This report covers 13 crystals that contain gallium. Their formation energy, volume per atom and density were obtained from PBE calculations carried out with VASP. The mean atomic mass in the table is not a result of the calculations but follows directly from the formula.

```
crystal       structure  mean atomic mass (u)  formation energy (eV/atom)  volume per atom (Å³)  density (g/cm³)
GaSbTe3            Immm                114.86                     −0.0948                  30.1              6.3
TaNbGa6            Cmmm                 86.52                     −0.2330                  16.1              8.9
GaAlSb2          Pmc2_1                 85.06                     −0.1442                  30.1              4.7
GaInAs2              Cm                 83.60                     −0.2686                  26.7              5.2
Al5Ga3Sb7As          P1                 79.46                     −0.1827                  29.3              4.5
Al2Ga3Sb3AsP         Cm                 73.43                     −0.2466                  26.7              4.6
ScAlGaInSe6          Cm                 73.03                     −0.7878                  24.3              5.0
AlGaInAs3            Cm                 72.72                     −0.3299                  25.5              4.7
AlGa7As7P            Cm                 66.90                     −0.3595                  23.3              4.8
Ga2FeNi5N2       I4/mmm                 51.68                     −0.1570                  10.9              7.9
Al3Ga3In2N8         P-4                 39.49                     −0.6194                  12.3              5.3
GaSi3             Fm-3m                 38.49                      0.4662                  15.7              4.1
ScAlGaN3           Cmcm                 30.61                     −0.9419                  10.1              5.0
```

The mean atomic mass of TaNbGa6 (86.52 u) is very close to that of GaAlSb2 (85.06 u), while the volume per atom is clearly different: 16.1 Å³ for TaNbGa6 and 30.1 Å³ for GaAlSb2. The mean atomic mass and the volume per atom broadly move together here. Where the mean atomic mass is higher, the volume per atom is mostly larger too. The tendency does not hold for TaNbGa6 and Al2Ga3Sb3AsP. The mean atomic mass of TaNbGa6 is higher, 86.52 u compared with 73.43 u, but its volume per atom, 16.1 Å³, is smaller than that of Al2Ga3Sb3AsP, 26.7 Å³. Measured volumes are usually slightly smaller than those from PBE, and measured densities correspondingly slightly higher.